## Band gap and density for a set of crystals that contain chlorine

Calculated with r2SCAN in VASP, the band gap and density of 10 crystals that contain chlorine are collected in the table below. The mean atomic mass is not a calculated result. It follows directly from the formula.

<table>
<tr><th>crystal</th><th>structure</th><th>mean atomic mass (u)</th><th>band gap (eV)</th><th>density (g/cm³)</th></tr>
<tr><td>Li6NCl3</td><td>P-3m1</td><td>16.2</td><td>2.596</td><td>1.918</td></tr>
<tr><td>Na3LiCl4</td><td>Pm-3m</td><td>27.2</td><td>6.249</td><td>2.183</td></tr>
<tr><td>Li6PClO5</td><td>F-43m</td><td>14.5</td><td>6.410</td><td>2.271</td></tr>
<tr><td>KCl</td><td>CsCl type</td><td>37.3</td><td>5.819</td><td>2.314</td></tr>
<tr><td>K3InCl6</td><td>Fm-3m</td><td>44.5</td><td>4.396</td><td>2.322</td></tr>
<tr><td>YBi3Cl12</td><td>Im-3m</td><td>71.3</td><td>2.536</td><td>3.069</td></tr>
<tr><td>K2PdBr3Cl</td><td>Amm2</td><td>65.7</td><td>1.431</td><td>3.342</td></tr>
<tr><td>Cs2Pb2Br3Cl3</td><td>R-3m</td><td>102.6</td><td>2.203</td><td>4.399</td></tr>
<tr><td>Cs2Pb2Br5Cl</td><td>Fmm2</td><td>111.5</td><td>2.223</td><td>4.695</td></tr>
<tr><td>AgCl</td><td>Cmcm</td><td>71.7</td><td>0.962</td><td>5.841</td></tr>
</table>

By and large, density decreases as band gap increases across these crystals. Compare Li6PClO5 with Li6NCl3. The band gap of Li6PClO5 is larger (6.410 eV against 2.596 eV), yet its density (2.271 g/cm³) is higher than that of Li6NCl3 (1.918 g/cm³). Cs2Pb2Br5Cl and K2PdBr3Cl form a further exception. Cs2Pb2Br5Cl has the larger band gap (2.223 eV against 1.431 eV), yet its density (4.695 g/cm³) is higher than that of K2PdBr3Cl (3.342 g/cm³). For the 3 entries that contain lithium, the mean band gap comes to 5.085 eV. For the rest it is 2.796 eV.